### Calculated work function, density of states near the Fermi level and mean nearest-neighbour distance of films with (111) faces

The table below lists the work function, density of states near the Fermi level and mean nearest-neighbour distance of 15 films with (111) faces, calculated with LDA in SIESTA.

```
crystal         crystal structure                     film  work function (eV)  DOS within 0.2 eV of the Fermi level (states/eV per atom)  mean nearest-neighbour distance (Å)
ZrIr3(111)             Cu3Au type                    6.9 Å                 4.9                                                       1.16                               2.7052
Ni2Cu3(111)                     –  10 Å, Ni at the surface                 5.3                                                       1.00                               2.4328
Nb2Zn3Ag3(111)                  –   9 Å, Ag at the surface                 4.6                                                       0.82                               2.7139
Ti2Al3Rh3(111)                  –   9 Å, Rh at the surface                 4.4                                                       0.78                               2.5396
Nb2Zn3Cd3(111)                  –   9 Å, Cd at the surface                 4.4                                                       0.72                               2.6676
Ti2Al3Ir3(111)                  –   9 Å, Ir at the surface                 4.4                                                       0.72                               2.5517
Ti2Al3Pt3(111)                  –   9 Å, Pt at the surface                 4.4                                                       0.71                               2.6056
Nb2Zn3Ir3(111)                  –   9 Å, Ir at the surface                 5.2                                                       0.70                               2.6025
NbZn3(111)                      –   9 Å, Zn at the surface                 4.0                                                       0.70                               2.6061
NiAs2(111)               fluorite                   10.2 Å                 4.9                                                       0.44                               2.4683
TiAl3(111)                      –   9 Å, Al at the surface                 4.4                                                       0.43                               2.7012
Cu3Sb2(111)                     –  10 Å, Sb at the surface                 3.4                                                       0.33                               2.4914
Cu(111)                         –  10 Å, Cu at the surface                 5.1                                                       0.29                               2.4654
In2Cu3(111)                     –  10 Å, In at the surface                 3.3                                                       0.28                               2.5005
Cu3Au(111)             Cu3Au type                    8.6 Å                 5.2                                                       0.26                               2.5456
```

Ni2Cu3(111) shows the largest work function, 5.3 eV, whereas In2Cu3(111) shows the smallest, 3.3 eV. For these crystals, knowing the density of states near the Fermi level gives little indication of the work function.